# Results for crystals of three elements: elastic constant C12, longitudinal speed of sound, elastic constant C44 and elastic constant C11

The table lists 8 crystals of three elements with their elastic constant C12, longitudinal speed of sound, elastic constant C44 and elastic constant C11. All values were calculated with EAM in LAMMPS 22 Jul 2025.

```
crystal	C12 (GPa)	longitudinal speed of sound (km/s)	C44 (GPa)	C11 (GPa)
Fe6CoPt (P4/mmm)	96.62	5.5	129.68	363.4
AlCuPt2 (I-4m2)	179.84	4.5	82.93	261.9
TiCu4Ag (F-43m)	91.20	4.6	58.76	158.3
CoPdPt (P3m1)	198.74	4.8	61.69	356.4
Ta3WMo3 (R3m)	170.46	5.0	93.86	372.6
NiPt2W (P4/mmm)	214.05	3.9	80.71	231.9
CoCuAg (P3m1)	105.20	4.5	33.84	199.2
Ti2TaW3 (P3m1)	123.50	4.7	68.74	319.5
```

As a tendency, the longitudinal speed of sound is higher in crystals whose elastic constant C11 is higher. Compare NiPt2W with TiCu4Ag. The elastic constant C11 is 231.9 GPa for NiPt2W and 158.3 GPa for TiCu4Ag. The longitudinal speed of sound is 3.9 km/s for NiPt2W and 4.6 km/s for TiCu4Ag, so it is lower for the crystal with the higher elastic constant C11. The mean longitudinal speed of sound is 4.9 km/s for the 3 crystals that contain cobalt, and 4.5 km/s for the others. The highest longitudinal speed of sound belongs to Fe6CoPt, at 5.5 km/s. The lowest belongs to NiPt2W, at 3.9 km/s.